# Table of minimum direct gap and density: crystals that contain silicon

For 10 crystals that contain silicon, Quantum ESPRESSO calculations at the PBE+D2 level give the minimum direct gap and density shown below.

```
crystal            minimum direct gap (eV)  density (g/cm³)
SiO2 (Ima2)                          5.939             1.87
SiO2 (Fd-3m)                         5.394             1.92
SiO2 (P6_222)                        5.821             2.40
SiO2 (P3_221)                        6.152             2.67
Si3N4 (P6_3/m)                       4.523             3.17
SiC (zinc blende)                    4.560             3.23
Si5Ge3 (P-43m)                       0.454             3.61
SiO2 (fluorite)                      2.106             4.22
ZnSiN2 (R3m)                         0.699             4.76
ZnSiN2 (P3m1)                        0.730             4.76
```

The density is mostly lower where the minimum direct gap is larger. Compare SiO2 (P3_221) with SiO2 (Fd-3m). With 6.152 eV, SiO2 (P3_221) has the larger minimum direct gap (against 5.394 eV), yet its density of 2.67 g/cm³ is higher than the 1.92 g/cm³ of SiO2 (Fd-3m).